Calculated density of states near the Fermi level, volume per atom and formation energy across crystals that contain nickel

Using VASP with PBEsol, we calculated the density of states near the Fermi level, volume per atom and formation energy of 11 crystals that contain nickel, and the results are collected in the table. Whether every one of these crystals can be made is not shown by calculations like these, and some exist only on paper.

```
crystal             DOS within 0.2 eV of the Fermi level (states/eV per atom)  volume per atom (Å³)  formation energy (eV/atom)
Cd3Ni4Si3 (Pm)                                                          0.283                14.483                      −0.276
Al4Ni3Ag (Cmmm)                                                         0.326                12.715                      −0.515
Al4Ni2PtIr (Pmm2)                                                       0.342                12.855                      −0.800
Ti2Co2NiSi4 (P3m1)                                                      0.528                13.671                      −0.462
ZrCo2NiGe4 (Pm)                                                         0.539                14.480                      −0.288
ZrNiGe2 (Pmc2_1)                                                        0.567                16.052                      −0.409
ZrCoNiSi2 (I-4m2)                                                       0.706                13.297                      −0.874
Fe3Ni2Pt (P3m1)                                                         0.831                11.780                      −0.018
Ta2Co3NiRu2 (C2/m)                                                      1.035                12.642                      −0.223
CoNiRu (Pmm2)                                                           1.292                11.482                       0.113
Ni7Pd (P2/m)                                                            1.651                10.985                       0.038
```

At 16.052 Å³, the volume per atom of ZrNiGe2 is the largest listed. Ni7Pd sits at the other end with 10.985 Å³. Crystals with a higher density of states near the Fermi level mostly have a smaller volume per atom, though there are exceptions. For ZrNiGe2 (density of states near the Fermi level 0.567 states/eV per atom, volume per atom 16.052 Å³) and Al4Ni3Ag (density of states near the Fermi level 0.326 states/eV per atom, volume per atom 12.715 Å³), the tendency fails: the higher density of states near the Fermi level belongs to ZrNiGe2, yet its volume per atom is larger. The comparison of ZrCo2NiGe4 with Al4Ni2PtIr runs against the tendency too: density of states near the Fermi level is 0.539 states/eV per atom for ZrCo2NiGe4 and 0.342 states/eV per atom for Al4Ni2PtIr, so ZrCo2NiGe4 has the higher density of states near the Fermi level, but volume per atom is 14.480 Å³ for ZrCo2NiGe4 and 12.855 Å³ for Al4Ni2PtIr, which makes it larger for ZrCo2NiGe4. Of the entries, 3 contain zirconium. Their mean volume per atom is 14.610 Å³, against 12.577 Å³ for the remainder.